# Band gap and surface energy for a set of films that contain sulfur

Below are band gap and surface energy of 6 films that contain sulfur, calculated with LDA using Quantum ESPRESSO 7.5.

```
crystal	crystal structure	film	band gap (eV)	surface energy (J/m²)
ZrSiS(100)	P4/nmm	7.0 Å	0.000	1.85
Pb2SeS(010)	C2/m	8.4 Å	1.029	0.45
ZnS(10-10)	P6_3mc	10.8 Å	0.969	1.02
MnS(110)	rock salt	8.5 Å	0.000	1.02
Pb5SeS4(100)	I4/mmm	4.2 Å	1.571	0.35
Cd5Te4S(11-20)	R3m	6.7 Å	1.409	0.36
```

On the whole, band gap runs against surface energy: where the surface energy is higher, the band gap tends to be smaller. The surface energy is highest for ZrSiS(100) and lowest for Pb5SeS4(100), at 1.85 J/m² and 0.35 J/m² respectively.